Below are 13 zinc-doped crystals that contain silicon with their distance to the site's neighbours and density of states near the Fermi level, all computed with PBEsol using the unnamed plane-wave code.

| crystal | crystal structure | defect | mean distance to neighbours (Å) | DOS within 0.4 eV of the Fermi level (states/eV per atom) |
|---|---|---|---|---|
| Ti3WSi2Ge2 | Pm | Zn-doped, cell of 32 atoms | 2.75 | 0.6 |
| MgSi | P-1 | Zn-doped, cell of 36 atoms | 2.75 | 0.3 |
| WSi2 | I4/mmm | Zn-doped, cell of 27 atoms | 2.65 | 0.2 |
| W5Si6Ge4 | Cm | Zn-doped, cell of 30 atoms | 2.65 | 0.2 |
| ZrPtSi2 | Pmn2_1 | Zn-doped, cell of 32 atoms | 2.64 | 0.3 |
| Co3PdSi3Ge | R3 | Zn-doped, cell of 32 atoms | 2.63 | 0.3 |
| Co2PdPtSi4 | Pm | Zn-doped, cell of 32 atoms | 2.57 | 0.3 |
| NiSi | Pmmn | Zn-doped, cell of 32 atoms | 2.53 | 0.3 |
| CuRh2Si | Heusler | Zn-doped, cell of 32 atoms | 2.52 | 0.4 |
| NiIr2RuSi8 | Cmmm | Zn-doped, cell of 24 atoms | 2.51 | 0.3 |
| Co3Ni2Si10 | C2/m | Zn-doped, cell of 45 atoms | 2.41 | 0.2 |
| Co2NiSi6 | I4/mmm | Zn-doped, cell of 36 atoms | 2.40 | 0.3 |
| AlCo2Si2 | P-3m1 | Zn-doped, cell of 45 atoms | 2.38 | 0.4 |

Crystals that contain nickel (4 in the table) average 2.46 Å in distance to the site's neighbours, while the others average 2.62 Å. The table shows no clear relation between density of states near the Fermi level and distance to the site's neighbours.